**On the effective electron mass and band gap of crystals of three elements**

The following table holds calculated effective electron mass and band gap for 10 crystals of three elements. The calculations used PBE and were run in GPAW. Relaxation of the crystal structures had been done with PBEsol before the present calculations.

| crystal | electron mass (mₑ) | band gap (eV) |
|---|---|---|
| BaSb2O6 (P-31m) | 0.4 | 3.108 |
| PbSb2O6 (P-31m) | 0.4 | 1.970 |
| Al2InN3 (I-4m2) | 0.2 | 1.770 |
| Mn3Hg2O8 (C2/m) | 1.4 | 0.624 |
| ZrHf3O8 (C222) | 0.6 | 4.285 |
| AgAuO (Cmme) | 0.4 | 0.442 |
| Si2SnC3 (Imm2) | 0.3 | 1.047 |
| Hf2GeN4 (P2_1/m) | 0.4 | 1.524 |
| NbInO4 (Cmmm) | 0.7 | 2.098 |
| MgCdO2 (P-4m2) | 0.2 | 1.085 |

In this table, the effective electron mass and the band gap are not related in any clear way. As a rule, PBE underestimates band gaps relative to measurement.